Computed band gap, volume per atom and density for crystals that contain yttrium

In this section I turn to 11 crystals that contain yttrium. Their band gap, volume per atom and density, as listed below, come from calculations with BEEF-vdW that I carried out in VASP 6.6.1.

```
crystal,structure,band gap (eV),volume per atom (Å³),density (g/cm³)
YTaO4,P2/c,4.1,12.69,7.28
Y2TaN3O,Immm,0.4,13.83,7.15
Y3InO,Pm-3m,0.0,22.11,5.97
Y2O3,P-3m1,4.2,13.91,5.39
Y2CuAgO4,P-3m1,1.9,16.49,5.20
YAl4Ni3,Im-3m,0.0,15.41,5.02
YCuO2,P6_3/mmc,2.7,15.87,4.82
YAl2Ni,P4/mmm,0.0,18.02,4.64
Y2Sc2O,P4/mmm,0.0,21.89,4.30
Y3Al4Ni,Im-3m,0.0,21.28,4.23
Y2Si2S7,C2/m,1.5,24.83,2.79
```

There is a tendency, though not a strict one, for the volume per atom to decrease as the density increases. A counterexample: Y3InO (density 5.97 g/cm³, volume per atom 22.11 Å³) and YCuO2 (density 4.82 g/cm³, volume per atom 15.87 Å³). The density of Y3InO is higher, yet its volume per atom is larger. I attribute the greater density of Y3InO to its heavier atoms alone: on average they weigh 79.5 u, against 46.1 u in YCuO2. This more than compensates for the larger volume each atom occupies in Y3InO. The largest volume per atom in the table belongs to Y2Si2S7 and the smallest to YTaO4.